## Young's modulus, density, Poisson's ratio and longitudinal speed of sound in a set of crystals that contain silicon

What follows is a table of Young's modulus, density, Poisson's ratio and longitudinal speed of sound for 12 crystals that contain silicon, computed with PET-OMAD-S in UPET.

```
crystal         structure  Young's modulus (GPa)  density (g/cm³)  Poisson's ratio  longitudinal speed of sound (km/s)
SiSn2C5               R3m                    122            5.530             0.36                                 6.1
Pt2SiGe            Pmn2_1                    160           13.150             0.35                                 4.4
TiPt3Si4               Pm                    157           10.331             0.35                                 4.9
SiGeSnPb5            P222                     34            7.433             0.34                                 2.7
PdPt3Si2Ge2            Pm                    159           12.000             0.34                                 4.5
Co3IrSi4               R3                    260            8.855             0.31                                 6.4
AlRu4Si3            Im-3m                    294            8.628             0.29                                 6.7
Si9Ge                 I-4                    125            2.667             0.26                                 7.5
ZrTiTa2Si4             Pm                    250            8.278             0.25                                 6.0
HfWSi                Pnma                    294           13.311             0.25                                 5.1
Si4SnC5               R3m                    345            4.238             0.20                                 9.5
LiAlSi       half-Heusler                    122            2.007             0.20                                 8.2
```

HfWSi has the highest density here (13.311 g/cm³), and LiAlSi the lowest (2.007 g/cm³). Mostly, the crystals with a higher longitudinal speed of sound show a lower density. Against the tendency, HfWSi and SiGeSnPb5 stand the other way round in density: HfWSi has the higher longitudinal speed of sound (5.1 km/s vs. 2.7 km/s), but a density of 13.311 g/cm³, which is higher than 7.433 g/cm³. Mean density: 11.827 g/cm³ for the 3 crystals that contain platinum, 6.772 g/cm³ for all the others.

Calculations like these do not show whether all of these crystals can actually be made, and some exist only on paper.